Electron affinity, minimum direct gap and ionisation energy of films that contain gallium

Calculations with HSE06 in VASP gave the electron affinity, minimum direct gap and ionisation energy of 15 films that contain gallium, which are collected in the table. Before these calculations, the structures were relaxed with PBE, which is not the method used here.

| crystal | crystal structure | film | electron affinity (eV) | minimum direct gap (eV) | ionisation energy (eV) |
|---|---|---|---|---|---|
| ScAlGaN3(010) | Imm2 | 8.8 Å | 1.9 | 3.189 | 5.11 |
| ScGaN2(11-20) | P3m1 | 6.8 Å | 2.1 | 3.028 | 5.10 |
| GaN(110) | zinc blende | 4.8 Å | 4.0 | 2.739 | 6.32 |
| AlGaSbAs(11-20) | P3m1 | 4.2 Å | 3.5 | 2.331 | 5.84 |
| GaIn2As3(11-20) | P3m1 | 4.3 Å | 3.4 | 2.311 | 5.57 |
| AlGaCu2O4(11-20) | P-3m1 | 7.4 Å | 3.4 | 2.297 | 5.65 |
| AlGa2SbAs2(010) | Cm | 4.2 Å | 3.4 | 2.282 | 5.65 |
| Al3Ga2As5(11-20) | R3m | 8.1 Å | 3.9 | 2.189 | 5.63 |
| Ga4InAs5(100) | Imm2 | 8.3 Å | 3.7 | 1.711 | 5.38 |
| Ga2SbAs(11-20) | P3m1 | 6.3 Å | 4.3 | 1.604 | 5.42 |
| AlGa2Sb2As(010) | Imm2 | 8.6 Å | 3.7 | 1.477 | 5.09 |
| GaInSb2(11-20) | R3m | 9.1 Å | 3.7 | 1.341 | 4.94 |
| GaIn2SbAs2(11-20) | P3m1 | 6.6 Å | 4.3 | 1.248 | 5.21 |
| Ga3SbP2(010) | Imm2 | 6.1 Å | 4.6 | 1.206 | 4.76 |
| AlGaIn2Sb4(010) | Cm | 11.4 Å | 3.8 | 1.177 | 5.02 |

The electron affinity ranges from 1.9 eV for ScAlGaN3(010) to 4.6 eV for Ga3SbP2(010). A larger electron affinity mostly goes together with a smaller minimum direct gap in this table. Compared with AlGa2SbAs2(010), GaN(110) has a larger electron affinity, 4.0 eV against 3.4 eV. Its minimum direct gap, however, is larger: 2.739 eV against 2.282 eV. Likewise, Ga2SbAs(11-20) has the larger electron affinity when compared with AlGaIn2Sb4(010), with 4.3 eV against 3.8 eV. Its minimum direct gap is nevertheless larger: 1.604 eV for Ga2SbAs(11-20) and 1.177 eV for AlGaIn2Sb4(010). Averaged over the 3 crystals that contain nitrogen, the electron affinity is 2.7 eV, against 3.8 eV for the remaining crystals.